**Calculated band gaps of crystals of space group P-3m1 that contain arsenic**

This table holds calculated band gaps for 6 crystals of space group P-3m1 that contain arsenic. The calculations used r2SCAN as implemented in GPAW. The crystal structures were relaxed beforehand with PBEsol. Unlike the other columns, the mean atomic mass follows directly from the formula.

```
crystal	mean atomic mass (u)	band gap (eV)
AlIn2As3	80.2	0.0
SrCd2As2	92.5	0.8
CaCd2As2	82.9	0.8
BaCaLi2As2	56.9	0.9
CaZn2As2	64.1	0.9
CaBe2As2	41.6	1.0
```

In most cases, the mean atomic mass is lower where the band gap is larger. SrCd2As2 has a larger band gap than AlIn2As3 (0.8 eV against 0.0 eV). Its mean atomic mass is nevertheless higher: 92.5 u against 80.2 u. Of all entries, CaBe2As2 shows the largest band gap (1.0 eV) and AlIn2As3 the smallest band gap (0.0 eV).